The mean nearest-neighbour distance and band gap of 9 crystals that contain cadmium are listed in the table below. All values were calculated with rev-vdW-DF2 in CP2K.

| crystal | mean nearest-neighbour distance (Å) | band gap (eV) |
|---|---|---|
| Al2Cd (I4/mmm) | 2.900 | 0.0 |
| Cd2SeS (P4/mmm) | 2.809 | 0.0 |
| Cd4Hg2Te4SeS (C2) | 2.742 | 0.0 |
| Cd6TeSe2S3 (P3m1) | 2.613 | 0.0 |
| CdHg5S6 (P31m) | 2.581 | 0.0 |
| CdZnS2 (P3m1) | 2.407 | 1.1 |
| CdPSe3 (R-3) | 2.356 | 1.0 |
| CdSnO2 (P4mm) | 2.248 | 0.9 |
| ZnCdAsPS6 (P1) | 2.227 | 1.5 |

Across the table, a larger band gap mostly coincides with a smaller mean nearest-neighbour distance. Counter to the trend, CdZnS2 shows a mean nearest-neighbour distance of 2.407 Å, which is larger than the 2.248 Å found for CdSnO2, even though CdZnS2 has the larger band gap (1.1 eV against 0.9 eV). The largest mean nearest-neighbour distance in the table is found for Al2Cd (2.900 Å), and the smallest mean nearest-neighbour distance for ZnCdAsPS6 (2.227 Å).